Computed maximum atomic spin moment and gap between filled and empty levels for a set of point defects in crystals that contain nitrogen

This section reports the maximum atomic spin moment and gap between filled and empty levels of 7 point defects in crystals that contain nitrogen. The values were calculated with the unnamed plane-wave code, using r2SCAN+rVV10. Prior to these calculations, the structures had been relaxed using PBEsol.

```
crystal	crystal structure	defect	max. spin moment of an atom (μB)	gap between filled and empty levels (eV)
AlGaIn2N4	P2_1	Fe-doped, cell of 32 atoms	3.6	0.9
Ge2SiN4	Pm	N vacancy (site 2 of 8), cell of 41 atoms	0.1	1.0
Nb2Ag2N3F3	C2	25% Co	1.8	0.6
Mg4Si2GeSnN8	P1	Mg vacancy (site 2 of 4), cell of 31 atoms	0.4	0.0
SiGeSnN4	Cm	Ge vacancy (6-fold site), cell of 27 atoms	0.5	0.0
HfGe2N4	Cc	C-doped, cell of 28 atoms	0.4	0.8
BN	wurtzite	N interstitial, cell of 37 atoms	0.3	0.2
```

Within this set, the maximum atomic spin moment cannot be inferred from the gap between filled and empty levels in any clear way.